## Table of ionisation energy and band gap for films that contain gallium

Below are the ionisation energy and band gap for 10 films that contain gallium. All values come from PBEsol calculations that I ran in VASP. The geometries come from an earlier relaxation with PBE.

| crystal | crystal structure | film | ionisation energy (eV) | band gap (eV) |
|---|---|---|---|---|
| AlGaO3(100) | C2/m | 6.0 Å | 7.223 | 2.999 |
| AlGaSe3(010) | Cc | 10.3 Å | 5.998 | 1.665 |
| GaInS3(010) | Cm | 5.7 Å | 5.985 | 1.276 |
| GaN(10-10) | wurtzite | 5.6 Å | 5.793 | 1.785 |
| LiGaSe2(11-20) | – | 8 Å, Se at the surface | 5.768 | 1.293 |
| GaInP2(11-20) | P3m1 | 8.1 Å | 5.447 | 1.630 |
| Ga2PN(11-20) | P3m1 | 7.1 Å | 5.379 | 1.004 |
| AlGa2SbAs2(11-20) | P3m1 | 4.2 Å | 5.242 | 1.460 |
| GaAs(110) | zinc blende | 22.4 Å | 4.901 | 0.497 |
| Sc2GaN3(10-10) | P-3m1 | 8.2 Å | 4.296 | 0.785 |

The data show a positive link between band gap and ionisation energy, although some crystals may not follow it. I find that GaInP2(11-20) and GaInS3(010) break the tendency. GaInP2(11-20) has the larger band gap (1.630 eV to 1.276 eV), while its ionisation energy, 5.447 eV, is lower than that of GaInS3(010), 5.985 eV.

The ionisation energy ranges from 4.296 eV for Sc2GaN3(10-10) to 7.223 eV for AlGaO3(100). The 3 crystals that contain aluminium have a mean ionisation energy of 6.154 eV. For the others the mean is 5.367 eV.